For 12 crystals that contain hafnium, the mean nearest-neighbour distance and density were calculated with VASP at the PBE level and are given in the table.

\begin{tabular}{lrr}
\hline
crystal & mean nearest-neighbour distance (Å) & density (g/cm³) \\
\hline
Hf3C3N8 (Imm2) & 1.5620 & 7.86 \\
Hf2TiTaO8 (P-4m2) & 2.0222 & 9.10 \\
HfO2 (P4\_2/nmc) & 2.0636 & 10.38 \\
Hf3TaW2N6 (P-6) & 2.1308 & 13.77 \\
Hf2RuN3 (P-3m1) & 2.1973 & 12.50 \\
Hf3TiNb2N6 (C2/m) & 2.1991 & 10.66 \\
Sr2HfSnO6 (P4/mmm) & 2.2262 & 6.72 \\
Zr2HfTiN4 (C2) & 2.2285 & 8.43 \\
SrEuHfSnO6 (F-43m) & 2.2306 & 7.51 \\
ZrHf2CN2 (C2) & 2.2745 & 11.14 \\
HfNb3Al2C2 (P3m1) & 2.3706 & 7.36 \\
Hf4ZnSi (I422) & 2.7608 & 11.65 \\
\hline
\end{tabular}

Of all crystals in the table, Hf4ZnSi has the largest mean nearest-neighbour distance, at 2.7608 Å. Hf3C3N8 has the smallest, at 1.5620 Å. A clear trend of the density with the mean nearest-neighbour distance is not found for these crystals.